# Table of mean nearest-neighbour distance, density and minimum direct gap for crystals that contain germanium

We calculated the mean nearest-neighbour distance, density and minimum direct gap of 8 crystals that contain germanium. The method was PBE+rVV10L. The program was VASP 6.6.1. The results are collected in the table below.

```
crystal,structure,mean nearest-neighbour distance (Å),density (g/cm³),minimum direct gap (eV)
SiGeO4,F-43m,1.637,2.338,3.786
Si5Ge3,P3m1,2.402,3.461,0.344
SiGe,Ama2,2.390,3.850,0.385
Si5GeN8,I-4,1.756,3.857,3.696
Si3Ge4Sn,P-43m,2.470,4.324,0.156
Si2GeSnO8,Cmm2,1.828,5.502,2.171
ZnGeO3,R-3,1.931,5.989,2.174
HfSiGe4N8,R3m,1.951,6.818,1.532
```

- The minimum direct gap is largest for SiGeO4. Its value is 3.786 eV. The minimum direct gap is smallest for Si3Ge4Sn. Its value is 0.156 eV.
- Now compare the mean nearest-neighbour distance with the minimum direct gap. Crystals with a larger mean nearest-neighbour distance mostly have a smaller minimum direct gap. This is a tendency, not a strict rule.
- Take ZnGeO3 and Si2GeSnO8 as a counterexample. Their mean nearest-neighbour distance values are 1.931 Å and 1.828 Å. Their minimum direct gap values are 2.174 eV and 2.171 eV. So ZnGeO3 has the larger mean nearest-neighbour distance, but its minimum direct gap is larger.
- Let us compare averages. The 3 crystals that contain oxygen have a mean minimum direct gap of 2.710 eV. The rest have a mean minimum direct gap of 1.223 eV.